### Calculated formation energy, net spin moment per atom outside the frozen 4f shells and volume per atom for crystals of three elements

For 10 crystals of three elements, the formation energy, net spin moment per atom outside the frozen 4f shells and volume per atom given here come from PBE calculations run in VASP.

| crystal | structure | formation energy (eV/atom) | net moment per atom, without frozen 4f (μB) | volume per atom (Å³) |
|---|---|---|---|---|
| Tb12Mn6Pb | Im-3 | 0.037 | 0.46 | 24.7 |
| PrSmCo17 | R3m | -0.054 | 1.32 | 12.9 |
| ErLu2Fe | Pnma | -0.055 | 0.00 | 23.8 |
| Nd3Mn11B4 | P6/mmm | -0.118 | 0.69 | 13.5 |
| Ho3Mn4Ga4 | I-43m | -0.236 | 0.91 | 19.1 |
| Er2Mn3Ge5 | Ibam | -0.418 | 0.07 | 16.7 |
| HoNi2Sn2 | P4/nmm | -0.468 | 0.00 | 19.3 |
| SmNi2B2 | C2/c | -0.517 | 0.00 | 12.5 |
| Ho2Ni3B6 | Cmmm | -0.581 | 0.00 | 10.4 |
| NdNiSn | Pnma | -0.627 | 0.00 | 21.9 |

Among these crystals, the highest formation energy belongs to Tb12Mn6Pb and the lowest formation energy to NdNiSn. A higher formation energy generally goes with a larger net spin moment per atom outside the frozen 4f shells across these crystals. Compare ErLu2Fe with Er2Mn3Ge5: the formation energy is -0.055 eV/atom against -0.418 eV/atom, while the net spin moment per atom outside the frozen 4f shells is 0.00 μB against 0.07 μB, so the net spin moment per atom outside the frozen 4f shells of ErLu2Fe is smaller despite its higher formation energy. The mean formation energy is -0.548 eV/atom for the 4 crystals that contain nickel and -0.141 eV/atom for all others. Volumes from PBE are usually a little larger than measured ones, which makes the densities slightly too low.